The table lists mean nearest-neighbour distance and effective hole mass for 9 crystals that contain tungsten. All values were calculated with r2SCAN+D3(BJ) in VASP.

```json
[
  {"crystal": "W3SeS5", "structure": "Cm", "mean nearest-neighbour distance (Å)": 2.417, "hole mass (mₑ)": 0.67},
  {"crystal": "WSeS", "structure": "P6_3mc", "mean nearest-neighbour distance (Å)": 2.449, "hole mass (mₑ)": 0.71},
  {"crystal": "WSeS", "structure": "C2/m", "mean nearest-neighbour distance (Å)": 2.444, "hole mass (mₑ)": 0.75},
  {"crystal": "W4Se5S3", "structure": "Cm", "mean nearest-neighbour distance (Å)": 2.455, "hole mass (mₑ)": 0.76},
  {"crystal": "W4Se5S3", "structure": "P3m1", "mean nearest-neighbour distance (Å)": 2.479, "hole mass (mₑ)": 0.79},
  {"crystal": "W4Se7S", "structure": "R3m", "mean nearest-neighbour distance (Å)": 2.487, "hole mass (mₑ)": 0.80},
  {"crystal": "W2Mo2Se7S", "structure": "Pm", "mean nearest-neighbour distance (Å)": 2.496, "hole mass (mₑ)": 0.87},
  {"crystal": "W4TeSe6S", "structure": "Cm", "mean nearest-neighbour distance (Å)": 2.515, "hole mass (mₑ)": 0.88},
  {"crystal": "WMoTeSe3", "structure": "P3m1", "mean nearest-neighbour distance (Å)": 2.564, "hole mass (mₑ)": 1.17}
]
```

On the whole, mean nearest-neighbour distance follows effective hole mass: where the effective hole mass is larger, the mean nearest-neighbour distance tends to be larger. Compare WSeS (C2/m) with WSeS (P6_3mc). WSeS (C2/m) has the larger effective hole mass, 0.75 mₑ against 0.71 mₑ, and still its mean nearest-neighbour distance of 2.444 Å is smaller than the 2.449 Å of WSeS (P6_3mc).

Not every crystal listed is known to be makeable. Calculations of this kind cannot decide that, and some exist only on paper.